The table lists density and volume per atom for 14 crystals that contain silicon. All values were calculated with LDA in GPAW.

```
crystal             density (g/cm³)  volume per atom (Å³)
Si3P4 (P-43m)                   2.8                 17.90
SiGe (C2/m)                     4.0                 20.93
SiSe2 (P2_1/c)                  4.2                 24.72
SiO2 (rutile)                   4.3                  7.77
Si6SnPb (R3m)                   4.4                 23.09
ZrSiO4 (I-4m2)                  4.6                 11.08
Si3Ge6C (Cm)                    4.6                 19.05
V3Si (Pm-3n)                    6.1                 12.28
TaSi (zinc blende)              7.6                 22.75
SiPb2C (P-4m2)                  8.2                 23.01
RuWSi4 (C2/m)                   8.5                 12.94
HfNi2Si2 (I4/mmm)               9.0                 12.94
TaWSi2Ge2 (Amm2)               10.9                 14.36
Ir4Si3Ge (R3)                  14.5                 13.27
```

No clear link between the volume per atom and the density is seen here. The relation used here is simple. Density is the mean atomic mass in u divided by the volume per atom in Å³, times 1.6605 for g/cm³.